**Results for the elastic constant C44 and elastic constant C13 of crystals of space group I4/mmm that contain nickel**

For 10 crystals of space group I4/mmm that contain nickel, the elastic constant C44 and elastic constant C13 were computed at the MACE-MPA-0 level with MACE. The values are given in the table. The column for mean atomic mass followed from the composition alone and did not depend on the calculations.

\begin{tabular}{lrrr}
\hline
crystal & C44 (GPa) & C13 (GPa) & mean atomic mass (u) \\
\hline
NbAl5Ni2 & 110.45 & 107.8 & 43.2 \\
MnNi4Cu3 & 110.44 & 133.3 & 60.0 \\
Zn2Ni5Cu & 107.58 & 137.9 & 61.0 \\
Ni2Pd & 115.53 & 159.2 & 74.6 \\
Fe2Ni3Pt2 & 111.93 & 163.5 & 96.8 \\
Co3Ni & 151.65 & 163.6 & 58.9 \\
Co4Ni3 & 140.70 & 165.2 & 58.8 \\
Ni3Ru4 & 153.94 & 193.3 & 82.9 \\
Fe2Co6NiSi3 & 142.70 & 215.8 & 50.7 \\
NiIrRu2 & 215.19 & 234.6 & 113.3 \\
\hline
\end{tabular}

In general, a higher elastic constant C13 went together with a higher elastic constant C44, although not in every case. The tendency did not hold for Zn2Ni5Cu compared with NbAl5Ni2: with a higher elastic constant C13 (137.9 GPa against 107.8 GPa), Zn2Ni5Cu had a lower elastic constant C44, 107.58 GPa against 110.45 GPa. The calculations placed NiIrRu2 at the top of the range in elastic constant C13, with 234.6 GPa, and NbAl5Ni2 at the bottom, with 107.8 GPa.